The table below holds calculated values of mean nearest-neighbour distance, elastic constant C13 and Poisson's ratio for 8 crystals of four elements. All of them come from SevenNet-l3i5 runs in SevenNet. The calculations do not establish that all of these crystals can be made. Some of them are purely theoretical.

```
crystal     structure  mean nearest-neighbour distance (Å)  C13 (GPa)  Poisson's ratio
CsRbGeF6         P3m1                                 2.12        6.5            0.258
ScGa2InSe6      P-3m1                                 2.59       10.4            0.320
CaTaNO2        P4/mmm                                 2.17       88.8            0.271
ZrTiPb2O6      P4/mmm                                 2.17       99.2            0.293
YTaCu8Ag2         R3m                                 2.57       99.3            0.371
Ti2NbP2C         P3m1                                 2.34      148.6            0.313
HfVSiC            R3m                                 2.24      152.5            0.334
TiTaNbN3         I4mm                                 2.14      215.1            0.382
```

Crystals with a higher Poisson's ratio mostly have a higher elastic constant C13 as well. ScGa2InSe6 breaks the pattern relative to ZrTiPb2O6. Its Poisson's ratio is higher (0.320 against 0.293), and still its elastic constant C13 is lower (10.4 GPa against 99.2 GPa). The 3 crystals that contain tantalum have a mean Poisson's ratio of 0.341, the others one of 0.304.